The following table collects the calculated elastic constant C11, volume per atom and elastic constant C12 of 18 crystals of two elements. The calculations were carried out in VASP at the r2SCAN+rVV10 level.

| crystal | C11 (GPa) | volume per atom (Å³) | C12 (GPa) |
|---|---|---|---|
| RbH (rock salt) | 30.92 | 26.37 | 3.92 |
| PbBr2 (P3m1) | 30.13 | 35.22 | 13.47 |
| YB6 (Pm-3m) | 483.48 | 9.74 | 30.03 |
| SnSe2 (CdI2 type) | 112.33 | 26.31 | 30.68 |
| HgO (P3_221) | 70.07 | 16.09 | 32.26 |
| LuB6 (Pm-3m) | 468.12 | 9.58 | 39.30 |
| SiGe7 (P-43m) | 136.19 | 22.37 | 50.85 |
| SrF2 (fluorite) | 130.55 | 16.03 | 51.89 |
| ScS (NiAs type) | 175.82 | 17.94 | 52.46 |
| CdS (rock salt) | 146.93 | 20.13 | 55.74 |
| PbF2 (fluorite) | 116.33 | 17.06 | 63.97 |
| PtS2 (CdI2 type) | 211.65 | 18.68 | 64.28 |
| ZrHg3 (Cu3Au type) | 118.22 | 21.26 | 91.33 |
| Ag3Hg (Cu3Au type) | 121.86 | 18.03 | 93.34 |
| MoB2 (P6/mmm) | 621.98 | 8.73 | 133.88 |
| GaNi3 (Cu3Au type) | 273.42 | 11.00 | 172.55 |
| HfRh3 (Cu3Au type) | 371.52 | 14.89 | 188.11 |
| BN (R3m) | 938.16 | 8.75 | 203.40 |

With respect to the elastic constant C11, the extremes are BN at 938.16 GPa and PbBr2 at 30.13 GPa. The elastic constant C11 and the volume per atom tend to move in opposite directions across the table. A counterexample is provided by SiGe7 and HgO. The elastic constant C11 is 136.19 GPa for SiGe7 and 70.07 GPa for HgO, so that of SiGe7 is higher. The volume per atom is 22.37 Å³ for SiGe7 and 16.09 Å³ for HgO, so that of SiGe7 is larger. Likewise, CdS has a higher elastic constant C11 than PbF2, at 146.93 GPa compared with 116.33 GPa, but the volume per atom of CdS (20.13 Å³) is larger than that of PbF2 (17.06 Å³). The mean elastic constant C11 is 627.93 GPa over the 4 crystals that contain boron and 146.14 GPa over the remaining ones.